## Crystals with the cubic perovskite structure: mean nearest-neighbour distance, density and minimum direct gap

The mean nearest-neighbour distance, density and minimum direct gap shown here for 10 crystals with the cubic perovskite structure come from RPBE calculations run in SIESTA 5.4.2. Mean atomic masses in the table follow from the formulas and are not results of the calculations.

```
crystal  mean atomic mass (u)  mean nearest-neighbour distance (Å)  density (g/cm³)  minimum direct gap (eV)
NaCaF3                  24.01                               2.4252             2.22                      5.3
KCaF3                   27.23                               2.4639             2.40                      6.4
KZnF3                   32.29                               2.2799             3.59                      5.2
CaZrO3                  35.86                               2.2550             4.12                      3.6
ZrGeO3                  42.37                               2.2516             4.89                      1.8
SrSnO3                  50.87                               2.2582             5.82                      1.0
BaZrO3                  55.31                               2.3070             5.94                      3.4
CaHfO3                  53.31                               2.2400             6.25                      4.1
LaAlO3                  42.78                               2.0766             6.30                      3.7
PbTiO3                  60.61                               2.1643             7.88                      1.7
```

Mean nearest-neighbour distance ranges from 2.0766 Å for LaAlO3 to 2.4639 Å for KCaF3. The table shows a tendency for a larger mean nearest-neighbour distance to go along with a lower density. Against the tendency, BaZrO3 has a larger mean nearest-neighbour distance than CaZrO3 (2.3070 Å against 2.2550 Å) and still a density that is higher, 5.94 g/cm³ against 4.12 g/cm³.